The table lists energy above the bulk and mean nearest-neighbour distance for 7 single layers that contain oxygen, all computed with PBE+D3 in CP2K.

| crystal | energy above the bulk (J/m²) | mean nearest-neighbour distance (Å) |
|---|---|---|
| Bi2S2O | 0.675 | 2.53 |
| Ge2CO2 | 0.383 | 1.86 |
| ZnSn3O4 | 0.356 | 2.13 |
| PbO | 0.331 | 2.28 |
| ZnSn2O3 | 0.305 | 2.12 |
| Sr2CuI2O2 | 0.297 | 2.59 |
| AlClO | 0.236 | 2.02 |

At 0.675 J/m², the energy above the bulk of Bi2S2O is the highest here. The energy above the bulk of AlClO, 0.236 J/m², is the lowest. Sorting by the mean nearest-neighbour distance does not sort the energy above the bulk in any clear way.